For 9 films that contain tantalum, mean nearest-neighbour distance and work function were computed at the PBEsol level using Quantum ESPRESSO and are summarized in the table.

| crystal | crystal structure | film | mean nearest-neighbour distance (Å) | work function (eV) |
|---|---|---|---|---|
| Ta4V(010) | Fmmm | 6.9 Å | 2.7087 | 4.846 |
| TiTaRu2(100) | Pmma | 4.4 Å | 2.5220 | 4.463 |
| Hf2Ta3C5(001) | – | 11 Å, Hf at the surface | 2.1973 | 3.195 |
| Ta3Nb2C5(001) | – | 11 Å, Nb at the surface | 2.1726 | 3.702 |
| TiTaVC3(110) | I4mm | 6.5 Å | 2.0596 | 3.791 |
| TiTaSi4(010) | Amm2 | 7.1 Å | 2.4669 | 4.708 |
| TaSi2(0001) | P6_222 | 6.6 Å | 2.5860 | 4.283 |
| Ta3CN2(010) | Amm2 | 13.5 Å | 2.0501 | 4.682 |
| HfTaSi(010) | Ima2 | 6.3 Å | 2.5897 | 3.524 |

- Ta4V(010) has the largest work function in the table (4.846 eV), and Hf2Ta3C5(001) has the smallest work function (3.195 eV).
- Mean nearest-neighbour distance varies independently of work function across the listed crystals, as far as the table shows.
- Mean work function: 3.843 eV for the 4 crystals that contain carbon, 4.365 eV for the rest.